The density and volume per atom shown below were computed for 9 crystals that contain samarium using PET-OMat-S in UPET. Unlike the other columns, the mean atomic mass is fixed by the formula and needs no calculation.

| crystal | structure | density (g/cm³) | volume per atom (Å³) | mean atomic mass (u) |
|---|---|---|---|---|
| SmScIr4 | F-43m | 14.99 | 17.80 | 160.7 |
| SmTe | P6_3/mmc | 6.00 | 38.46 | 139.0 |
| SmTe | rock salt | 7.45 | 30.99 | 139.0 |
| LaSmSb2Te2 | P4mm | 7.17 | 30.43 | 131.3 |
| SmIn5Rh | P4/mmm | 8.24 | 23.83 | 118.2 |
| CaSm | P4/mmm | 4.31 | 36.66 | 95.2 |
| SmRuSi | P4/nmm | 7.69 | 20.11 | 93.2 |
| SmCoSbF | P4/nmm | 8.16 | 17.81 | 87.5 |
| SmCuO3 | cubic perovskite | 7.85 | 11.08 | 52.4 |

At one end of the range stands SmTe (P6_3/mmc), with a volume per atom of 38.46 Å³, and at the other SmCuO3, with 11.08 Å³. In most cases, a crystal with a larger volume per atom than another has a lower density.

Not every pair follows this pattern. Although SmIn5Rh has a larger volume per atom than SmCuO3, 23.83 Å³ versus 11.08 Å³, its density of 8.24 g/cm³ is higher than that of SmCuO3, which is 7.85 g/cm³. It may seem surprising that SmIn5Rh is denser than SmCuO3 while having more volume per atom. The explanation is the mean atomic mass: 118.2 u for SmIn5Rh against 52.4 u for SmCuO3. As density equals mean atomic mass divided by volume per atom, the heavier atoms settle the comparison. With volumes per atom of 17.80 Å³ and 17.81 Å³, SmScIr4 and SmCoSbF are almost alike in this respect, but their densities, 14.99 g/cm³ and 8.16 g/cm³, are clearly apart. For the 3 entries that contain tellurium, the mean volume per atom comes to 33.29 Å³. The other entries average 21.21 Å³.